## Crystals that contain potassium: minimum optical phonon frequency, mean nearest-neighbour distance and maximum zone-centre phonon frequency without LO shift

Below are 10 crystals that contain potassium. For each one, the table gives minimum optical phonon frequency, mean nearest-neighbour distance and maximum zone-centre phonon frequency without LO shift. The values come from r2SCAN calculations in the unnamed code.

| crystal | structure | min. optical phonon at Γ (cm⁻¹) | mean nearest-neighbour distance (Å) | max. phonon at Γ, no LO shift (cm⁻¹) |
|---|---|---|---|---|
| K2Na3Br5 | I4/mmm | 29.1 | 2.9852 | 197.1 |
| KNbO3 | R-3 | 116.8 | 2.0562 | 787.6 |
| KLiNb2O6 | R3m | -54.7 | 1.9526 | 927.5 |
| K2GaBO4 | F-43m | -209.3 | 1.9273 | 1042.0 |
| K4CdAsP | R3m | 44.4 | 2.9476 | 335.1 |
| K2TaVO6 | Fm-3m | -321.2 | 2.0743 | 878.1 |
| KLaRu2O6 | Amm2 | 107.3 | 2.0773 | 829.8 |
| KYS2 | R-3m | 107.2 | 2.8718 | 274.1 |
| KTaO3 | R-3 | 97.0 | 2.0749 | 791.1 |
| K5AgTe3 | P-62m | 17.4 | 3.1566 | 141.8 |

Maximum zone-centre phonon frequency without LO shift and mean nearest-neighbour distance tend to move in opposite directions. Where the maximum zone-centre phonon frequency without LO shift is higher, the mean nearest-neighbour distance is usually smaller. Compare KLaRu2O6 with KNbO3. KLaRu2O6 has the higher maximum zone-centre phonon frequency without LO shift: 829.8 cm⁻¹ against 787.6 cm⁻¹. Its mean nearest-neighbour distance is larger, though: 2.0773 Å against 2.0562 Å. In this table, imaginary phonon frequencies are written as negative numbers. If any are present, the structure is not stable in this form.